The table below lists the ionisation energy and minimum direct gap of 8 films that contain carbon, all calculated with RPBE in GPAW 26.7.0. Before these calculations, the crystal structures were relaxed with PBEsol.

```
crystal         crystal structure              film  ionisation energy (eV)  minimum direct gap (eV)
BaCSNCl(010)               P2_1/m             9.1 Å                   5.625                    4.157
SiC(10-10)               wurtzite  13.3 Å, H-capped                   4.887                    2.990
TiSiC2(11-20)                P3m1             6.5 Å                   4.112                    0.869
TaSi3C4(11-20)               P3m1             6.3 Å                   4.419                    0.544
Si5Ge2C3(100)                  C2            11.4 Å                   4.351                    0.459
BPC2(110)                  P222_1            14.3 Å                   4.944                    0.426
SnGeSiC(11-20)               P3m1             7.4 Å                   4.463                    0.323
SiC2(11-20)                 P-3m1             4.4 Å                   4.652                    0.187
```

- At the top end of the minimum direct gap range sits BaCSNCl(010) with 4.157 eV, and at the bottom end sits SiC2(11-20) with 0.187 eV.
- Knowing the ionisation energy of a crystal in this set tells you little about its minimum direct gap.
- SiC(10-10) and BPC2(110) have nearly the same ionisation energy (4.887 eV and 4.944 eV), but their minimum direct gap differs clearly: 2.990 eV against 0.426 eV.